This table holds calculated maximum gap near the Fermi level and defect formation energy for 14 point defects in crystals that contain tin. The method was PBE+D3(BJ), and the program was GPAW 26.7.0.

```
crystal,crystal structure,defect,max. gap near the Fermi level (eV),defect formation energy (eV)
TiSnSe4,P3m1,"Se-on-Ti antisite, cell of 24 atoms",0.35,3.64
Sn3SeS5,P3m1,"Sn vacancy (site 2 of 3), cell of 35 atoms",0.72,3.56
SnSe2,CdI2 type,"Se-on-Sn antisite, cell of 27 atoms",0.46,2.13
HfSnSe2S2,P3m1,"S vacancy (next to 3 Sn), cell of 23 atoms",0.39,1.81
Sn3Se5S,P3m1,"S vacancy, cell of 35 atoms",0.37,1.57
ZnSn3O4,Pmm2,"Zn-on-Sn antisite (site 2 of 2), cell of 32 atoms",0.89,0.84
ZrSn4S10,P-3m1,"Sn interstitial, cell of 46 atoms",0.37,0.65
PtSnS4,P2/m,"Pt-on-Sn antisite, cell of 24 atoms",0.73,0.38
Sn4SeS7,Pm,"Se-on-S antisite (site 7 of 7), cell of 24 atoms",0.81,0.29
Sn2SeS3,P3m1,"Se-on-S antisite (site 3 of 6), cell of 36 atoms",0.58,0.27
Sn2I3Br,P3m1,"I-on-Br antisite, cell of 24 atoms",1.66,0.27
ZnSnSe2,R3m,"Zn-on-Sn antisite, cell of 28 atoms",0.62,0.18
TiSnSeS3,P3m1,"O interstitial, cell of 25 atoms",0.25,-1.16
ZrSnSeS3,P3m1,"O interstitial, cell of 25 atoms",0.59,-1.79
```

The highest defect formation energy is that of the Se-on-Ti antisite in TiSnSe4, at 3.64 eV, and the lowest is that of the O interstitial in ZrSnSeS3, at -1.79 eV. Knowing the maximum gap near the Fermi level of a crystal here says little about its defect formation energy.